# Computed density of states near the Fermi level and defect formation energy for magnesium vacancies

The following table gives the density of states near the Fermi level and defect formation energy for 7 magnesium vacancies. Every entry is the result of a PBEsol calculation performed with GPAW 26.7.0.

| crystal | crystal structure | defect | DOS within 0.4 eV of the Fermi level (states/eV per atom) | defect formation energy (eV) |
|---|---|---|---|---|
| Li2Mg3Au | P-3m1 | Mg vacancy (14-fold site), cell of 35 atoms | 0.373 | 0.752 |
| MgAl2 | P-3m1 | Mg vacancy, cell of 23 atoms | 0.431 | 0.827 |
| Mg3Cu2As2Te | P4/mmm | Mg vacancy (6-fold site), cell of 31 atoms | 0.374 | 1.124 |
| LuMg6Sc | P-6m2 | Mg vacancy (site 2 of 2), cell of 23 atoms | 0.820 | 1.480 |
| Y2Mg | R32 | Mg vacancy, cell of 23 atoms | 1.333 | 1.635 |
| MgSc | R-3m | Mg vacancy, cell of 31 atoms | 1.170 | 1.710 |
| Mg5TeS4 | R-3m | Mg vacancy (site 3 of 3), cell of 29 atoms | 0.171 | 3.074 |

Between defect formation energy and density of states near the Fermi level the table shows no evident connection. The density of states near the Fermi level ranges from 0.171 states/eV per atom for the Mg vacancy in Mg5TeS4 to 1.333 states/eV per atom for the Mg vacancy in Y2Mg. All defect energies refer to neutral defects, with atoms exchanged with the pure elements.